# Results for crystals of space group P2/m that contain oxygen: band gaps

For 6 crystals of space group P2/m that contain oxygen, the band gaps were calculated with LDA using VASP. The results are tabulated below. Before these runs, the structures had been relaxed using PBE. The mean atomic mass in the table was not calculated in these runs. It follows from the formula.

\begin{tabular}{lrr}
\hline
crystal & band gap (eV) & mean atomic mass (u) \\
\hline
Hf2TaVO8 & 0.00 & 59.74 \\
VAlCu4O8 & 0.00 & 32.86 \\
TaNb2VO8 & 0.00 & 45.47 \\
VAlCd4O8 & 0.39 & 46.83 \\
VZn4AlO8 & 0.56 & 33.39 \\
BaSrZrHfO6 & 3.21 & 59.07 \\
\hline
\end{tabular}

The mean atomic mass and the band gap did not follow each other in any clear way here. Hf2TaVO8 and BaSrZrHfO6 had nearly the same mean atomic mass (59.74 u and 59.07 u) but clearly different values of band gap (0.00 eV and 3.21 eV).

LDA usually underestimates band gaps compared with measurement.